Crystals of space group P6_3mc that contain sulfur, lattice parameter a and band gap from calculation

For 6 crystals of space group P6_3mc that contain sulfur, lattice parameter a and band gap were computed at the vdW-DF-C09 level using SIESTA 5.4.2 and are summarized in the table.

| crystal | a (Å) | band gap (eV) |
|---|---|---|
| HgS | 4.188 | 0.000 |
| ZnS | 3.820 | 2.284 |
| TaSeS | 3.372 | 0.000 |
| GaS | 3.598 | 1.474 |
| CdS | 4.140 | 1.190 |
| MoSeS | 3.221 | 0.681 |

The data give no consistent trend linking band gap to lattice parameter a. Moving down the group, the lattice parameter a grows without interruption (ZnS 3.820 Å, CdS 4.140 Å, HgS 4.188 Å).